Mean nearest-neighbour distance and work function across films that contain gallium

The mean nearest-neighbour distance and work function of 9 films that contain gallium were calculated with PBEsol in VASP 6.6.1 and are gathered in the table that follows.

```
crystal	crystal structure	film	mean nearest-neighbour distance (Å)	work function (eV)
SrAlGa(11-20)	–	11 Å, Al at the surface	2.816	3.7
GaBi(110)	zinc blende	11.2 Å	2.729	4.1
ZrGaCo2(110)	Heusler	8.5 Å	2.499	4.1
Ti2Ga3Si3(100)	–	8 Å, Si at the surface	2.596	4.5
GaInPd(010)	–	7 Å, Ga at the surface	2.668	4.5
AlGaInN3(11-20)	P3m1	7.6 Å	2.039	4.6
GaIn2Ni2(0001)	–	10 Å, Ga at the surface	2.523	4.6
Al6Ga4Ni5(100)	–	8 Å, Ga at the surface	2.472	4.7
ScGaInN3(001)	–	10 Å, Ga at the surface	2.103	5.1
```

At 5.1 eV, the work function of ScGaInN3(001) is the largest listed, whereas that of SrAlGa(11-20), at 3.7 eV, is the smallest. Crystals with a larger work function tend to have a smaller mean nearest-neighbour distance, though the trend is not strict.

Not every pair follows it, however. For Ti2Ga3Si3(100) the work function is 4.5 eV and for ZrGaCo2(110) it is 4.1 eV, so Ti2Ga3Si3(100) has the larger work function, but its mean nearest-neighbour distance of 2.596 Å is larger than the 2.499 Å found for ZrGaCo2(110). Taking only the 4 crystals that contain indium, the work function averages 4.7 eV, whereas the others average 4.2 eV.